Computed ionisation energy, electron affinity and minimum direct gap of films with (110) faces

The table below lists the ionisation energy, electron affinity and minimum direct gap of 14 films with (110) faces, calculated with SCAN in GPAW 26.7.0. The crystal structures had been relaxed with PBE beforehand.

```
crystal,crystal structure,film,ionisation energy (eV),electron affinity (eV),minimum direct gap (eV)
BaPbCl4(110),–,"10 Å, Pb at the surface",7.173,3.289,4.09
LiAgF2(110),Pmn2_1,8.5 Å,6.714,4.694,2.06
CdS(110),zinc blende,6.3 Å,6.150,4.095,2.06
LiInTe2(110),I-42d,11.5 Å,5.859,3.936,1.92
Si(110),diamond,"5.8 Å, H-capped",5.098,3.313,1.78
AlAs(110),zinc blende,14.2 Å,5.591,4.440,1.68
BP(110),zinc blende,8.0 Å,5.944,5.119,1.41
ScAlN2(110),P4/mmm,4.3 Å,3.699,2.307,1.39
InP(110),zinc blende,10.5 Å,5.421,4.106,1.31
GaAs(110),zinc blende,6.1 Å,5.234,4.714,1.16
GaSb(110),zinc blende,8.8 Å,4.701,4.108,0.89
InAs(110),–,"13 Å, As at the surface",5.053,4.392,0.66
Ga5Bi2Sb3(110),–,"11 Å, Bi at the surface",4.309,4.016,0.45
In3SbAs2(110),–,"13 Å, Sb at the surface",4.660,4.291,0.37
```

BaPbCl4(110) came out with the largest minimum direct gap, 4.09 eV. At the other end, In3SbAs2(110) gave 0.37 eV. As a rule, where the ionisation energy was higher, the minimum direct gap was larger too.

The trend did not hold for InAs(110) compared with ScAlN2(110). Although InAs(110) had the higher ionisation energy (5.053 eV versus 3.699 eV), its minimum direct gap (0.66 eV) was smaller than that of ScAlN2(110) (1.39 eV). Comparing BP(110) with Si(110) gave one more exception. For BP(110), the ionisation energy was higher (5.944 eV as opposed to 5.098 eV), whereas the minimum direct gap was smaller (1.41 eV as opposed to 1.78 eV). Averaged over the 3 crystals that contain antimony, the minimum direct gap was 0.57 eV. For the rest it was 1.77 eV.